### Computed electron affinity, ionisation energy and band gap: films with (11-20) faces

Below are electron affinity, ionisation energy and band gap of 6 films with (11-20) faces. All values were calculated with LDA in VASP 6.6.1.

| crystal | crystal structure | film | electron affinity (eV) | ionisation energy (eV) | band gap (eV) |
|---|---|---|---|---|---|
| Si2Ge3Sn(11-20) | P3m1 | 6.0 Å, H-capped | 3.412 | 4.80 | 1.4 |
| Si(11-20) | P6_3/mmc | 9.5 Å, H-capped | 3.666 | 4.86 | 1.2 |
| Pb3TeSeS(11-20) | P3m1 | 8.6 Å | 3.949 | 4.88 | 0.9 |
| InCuPI(11-20) | R3m | 14.5 Å | 4.274 | 5.10 | 0.8 |
| InBP2(11-20) | R3m | 5.4 Å | 4.304 | 4.49 | 0.2 |
| GaAuTe2(11-20) | P3m1 | 8.8 Å | 4.477 | 5.23 | 0.8 |

GaAuTe2(11-20) has the largest electron affinity in the table, 4.477 eV, and Si2Ge3Sn(11-20) the smallest, 3.412 eV. A smaller band gap is mostly found in crystals whose electron affinity is larger. GaAuTe2(11-20) does not fit this trend. Its electron affinity is larger than that of InBP2(11-20) (4.477 eV against 4.304 eV), yet its band gap is larger (0.8 eV against 0.2 eV).